Calculated density and minimum direct gap of crystals that contain magnesium

Calculated values of density and minimum direct gap for 17 crystals that contain magnesium follow. Method: LDA. Program: VASP.

| crystal | structure | density (g/cm³) | minimum direct gap (eV) |
|---|---|---|---|
| MgC2 | rutile | 2.195 | 2.64 |
| Mg2TiO4 | P4_122 | 3.663 | 3.47 |
| Mg2Cd2SeS3 | Pmm2 | 3.917 | 1.59 |
| SrMg2As2 | P-3m1 | 3.982 | 1.62 |
| MgTiO3 | Pnma | 4.180 | 2.39 |
| Mg3ZnO4 | Pm-3m | 4.600 | 3.69 |
| Mg2Zn3O5 | Cm | 4.709 | 1.62 |
| MgI2 | R-3m | 4.766 | 3.46 |
| MgZn3O4 | Amm2 | 4.936 | 1.31 |
| MgCdTe2 | P-4m2 | 4.961 | 1.44 |
| MgZn5Se6 | P3m1 | 5.116 | 1.38 |
| MgGa2O4 | spinel | 5.319 | 3.50 |
| MgZnCd2Te4 | Amm2 | 5.458 | 0.96 |
| Mg2Hg2Te2SeS | Pmm2 | 5.896 | 0.41 |
| MgCdSn2O4 | P4mm | 6.712 | 1.29 |
| MgZnCdHg3Te6 | P1 | 6.761 | 0.18 |
| Mg2PtO4 | Imma | 6.782 | 1.11 |

- MgZnCdHg3Te6 sits at the bottom in minimum direct gap with 0.18 eV. Mg3ZnO4 sits at the top with 3.69 eV.
- Where the minimum direct gap is larger, the density is usually lower.
- Compare MgGa2O4 and Mg2Cd2SeS3: minimum direct gap 3.50 eV against 1.59 eV, density 5.319 g/cm³ against 3.917 g/cm³. Despite the larger minimum direct gap, MgGa2O4 has the higher density.

Calculated volumes at LDA are usually a little below measured ones, so densities come out a little high.